Calculations with PBEsol+DMFT in w2dynamics 1.1.5 on the bands of Quantum ESPRESSO 7.5 supply the maximum lasting d-shell moment and quasiparticle mass enhancement of the 9 crystals of space group P3m1 that contain carbon gathered in the following table. Before these calculations, the structures were relaxed with another method, r2SCAN. DMFT describes the paramagnet at 600 K.

| crystal | max. lasting moment of a d shell (μB) | mass enhancement |
|---|---|---|
| MoSi2C3 | 0.16 | 1.132 |
| ZrMo3CN3 | 0.10 | 1.093 |
| TiTaNb2C2 | 0.10 | 1.063 |
| TaNbSi2C4 | 0.09 | 1.034 |
| Nb2W2CN3 | 0.08 | 1.065 |
| NbWSi2C4 | 0.06 | 1.023 |
| TiNbWC3 | 0.06 | 1.040 |
| HfNbWC3 | 0.04 | 1.023 |
| ZrNbWC3 | 0.00 | 1.020 |

Of the crystals listed, MoSi2C3 has the largest maximum lasting d-shell moment, 0.16 μB, and ZrNbWC3 the smallest, 0.00 μB. In general, a larger maximum lasting d-shell moment goes together with a larger quasiparticle mass enhancement, though not in every case. An exception appears with TiTaNb2C2 and Nb2W2CN3. Although TiTaNb2C2 has the larger maximum lasting d-shell moment (0.10 μB against 0.08 μB), its quasiparticle mass enhancement of 1.063 is smaller than the 1.065 of Nb2W2CN3. Among the 5 crystals that contain tungsten, the mean maximum lasting d-shell moment is 0.05 μB, compared with 0.11 μB for the remaining ones. In the series TiNbWC3 0.06 μB, ZrNbWC3 0.00 μB, HfNbWC3 0.04 μB, the maximum lasting d-shell moment follows no steady direction.